## Crystals of space group I2_12_12_1 that contain selenium: lattice parameter b, mean nearest-neighbour distance and maximum zone-centre phonon frequency without LO shift

This page collects the calculated lattice parameter b, mean nearest-neighbour distance and maximum zone-centre phonon frequency without LO shift of 6 crystals of space group I2_12_12_1 that contain selenium, obtained with MACE-MPA-0 in MACE 0.3.16.

```
crystal	b (Å)	mean nearest-neighbour distance (Å)	max. phonon at Γ, no LO shift (cm⁻¹)
Zn2HgSe3	7.08	2.57	195.99
LaTiSe2N	6.54	2.40	626.86
InAuSeS	6.23	2.51	288.55
AlAgSeS	6.06	2.40	399.23
GeSeS	5.89	2.30	336.60
ZnCdSeO	5.48	2.20	408.74
```

At 7.08 Å, the lattice parameter b of Zn2HgSe3 is the largest in the table. At 5.48 Å, that of ZnCdSeO is the smallest. On the whole, the lattice parameter b is larger where the mean nearest-neighbour distance is larger. InAuSeS goes against this: its mean nearest-neighbour distance is larger than that of LaTiSe2N (2.51 Å against 2.40 Å), yet its lattice parameter b is smaller (6.23 Å against 6.54 Å).

Whether every one of these crystals can actually be made is not settled by such calculations. Some exist only on paper.